**Crystals that contain hafnium: minimum direct gap, volume per atom and effective electron mass**

Here we collect the minimum direct gap, volume per atom and effective electron mass of 11 crystals that contain hafnium. Every value was calculated with rev-vdW-DF2, using CP2K 2026.2.

```
crystal           structure  minimum direct gap (eV)  volume per atom (Å³)  electron mass (mₑ)
HfO2               P4_2/nmc                     4.82                  10.9                 0.8
ZrHfO4                P-4m2                     4.34                  11.1                 0.9
Zr3HfO8                Amm2                     4.18                  11.2                 0.8
Hf3GeO8                Cmmm                     2.35                  11.7                 0.6
HfGe5N8                 I-4                     1.19                  12.3                 0.2
SrHfO3                 Imma                     4.10                  13.7                 0.6
HfO2               I4_1/amd                     4.74                  13.8                 0.6
ZrHfO4                 C2/m                     4.21                  13.9                 1.1
HfPbO3     cubic perovskite                     2.46                  14.1                 0.3
HfPbSO2              P4/mmm                     1.54                  17.4                 0.2
HfPtSe2S2              P2/m                     0.69                  22.0                 0.4
```

A larger effective electron mass mostly goes with a larger minimum direct gap here, although the trend is not strict. Not all crystals follow this pattern. The effective electron mass is larger for Zr3HfO8 (0.8 mₑ) than for HfO2 (I4_1/amd) (0.6 mₑ), whereas the minimum direct gap of Zr3HfO8 (4.18 eV) is smaller than that of HfO2 (I4_1/amd) (4.74 eV). The 3 crystals that contain zirconium have a mean minimum direct gap of 4.24 eV. The others average 2.74 eV.